## Crystals that contain silicon: volume per atom and formation energy

The table lists the volume per atom and formation energy of 7 crystals that contain silicon. All values were calculated with PBE in GPAW.

\begin{tabular}{lrrr}
\hline
crystal & structure & volume per atom (Å³) & formation energy (eV/atom) \\
\hline
TiVSi2 & P2\_1/m & 14.1 & -0.57 \\
HfTi2VSi8 & C222 & 14.4 & -0.50 \\
CoNi2Si6 & P-3m1 & 13.2 & -0.41 \\
VNi3Si8 & Cmmm & 14.0 & -0.22 \\
WMoSi2Ge2 & Amm2 & 14.5 & -0.20 \\
WMoSi2Ge2 & C2/m & 14.5 & -0.20 \\
Ta2PtWSi2Ge2 & Pm & 15.9 & -0.06 \\
\hline
\end{tabular}

The volume per atom ranged from 13.2 Å³ for CoNi2Si6 to 15.9 Å³ for Ta2PtWSi2Ge2. A larger volume per atom tended to go with a higher formation energy in this table. Not every pair followed it. TiVSi2 had a larger volume per atom than CoNi2Si6 (14.1 Å³ against 13.2 Å³), but a formation energy of -0.57 eV/atom, which was lower than the -0.41 eV/atom of CoNi2Si6. Likewise, HfTi2VSi8 had a larger volume per atom than VNi3Si8, 14.4 Å³ compared with 14.0 Å³. Its formation energy, at -0.50 eV/atom, was nevertheless lower than the -0.22 eV/atom recorded for VNi3Si8. With almost equal volumes per atom, 14.4 Å³ for HfTi2VSi8 and 14.5 Å³ for WMoSi2Ge2 (C2/m), the two crystals still differed clearly in formation energy: -0.50 eV/atom against -0.20 eV/atom.